## Calculated effective hole mass and volume per atom of crystals of space group Pm

The table lists the effective hole mass and volume per atom of 15 crystals of space group Pm, calculated with r2SCAN in the unnamed plane-wave code.

```
crystal       hole mass (mₑ)  volume per atom (Å³)
YAl2GaN4                 2.3                12.425
TaVO5                    2.0                12.379
TaNbSb2O10               1.9                13.700
HfSiGe2O8                1.6                 9.705
Cu4Bi3SbS8               1.4                21.700
Gd3YSc4O12               1.1                12.448
KNaH2S2                  1.0                20.461
KNaH2Se2                 0.8                22.903
Cu2SeC2SN2               0.6                18.203
Ba2ZnCdSe2O2             0.6                23.577
MgZnCd2Te4               0.3                33.145
Al3SbAs2                 0.3                24.936
Mg2Hg2TeSe2S             0.2                28.460
Al3Ga2InSb6              0.1                30.153
Ga7InAs8                 0.1                23.413
```

Volume per atom and effective hole mass tend to move in opposite directions, a larger volume per atom mostly paired with a smaller effective hole mass. Against this tendency, MgZnCd2Te4 has a larger volume per atom than Ga7InAs8 (33.145 Å³ against 23.413 Å³) and yet a larger effective hole mass (0.3 mₑ against 0.1 mₑ).

Similar volume per atom does not mean similar effective hole mass: TaVO5 and Gd3YSc4O12 have 12.379 Å³ and 12.448 Å³, but 2.0 mₑ and 1.1 mₑ. For the 5 crystals that contain oxygen, the mean effective hole mass is 1.4 mₑ. For the rest it is 0.7 mₑ.